Calculated values: density, mean nearest-neighbour distance and band gap of crystals that contain oxygen

Below are 7 crystals that contain oxygen with their density, mean nearest-neighbour distance and band gap. The values come from calculations with PBE, run in GPAW 26.7.0. The mean atomic mass needs no calculation. The formula alone fixes it.

```
crystal     structure  density (g/cm³)  mean atomic mass (u)  mean nearest-neighbour distance (Å)  band gap (eV)
LiTaO3            R-3             6.76                    47                                1.976          4.413
Zn2SO           P-4m2             4.68                    45                                2.123          0.544
LaCuSO          P-6m2             5.06                    63                                2.321          0.147
SnO       zinc blende             5.48                    67                                2.366          0.000
Cu3PO4F3           R3             3.42                    31                                1.738          0.000
YTiO3            R-3c             5.22                    37                                2.066          0.000
NaAgO          P4/mmm             5.00                    49                                2.186          0.000
```

Crystals with a higher mean atomic mass mostly have a larger mean nearest-neighbour distance too. Not every pair fits. For LiTaO3 the mean atomic mass is 47 u, for Zn2SO it is 45 u, so LiTaO3 has the higher mean atomic mass. Its mean nearest-neighbour distance, 1.976 Å, is still smaller than that of Zn2SO, 2.123 Å. Of these crystals, SnO has the largest mean nearest-neighbour distance, at 2.366 Å. Cu3PO4F3 has the smallest mean nearest-neighbour distance, at 1.738 Å.

With PBE, volumes usually come out slightly too large. The densities are therefore slightly too low.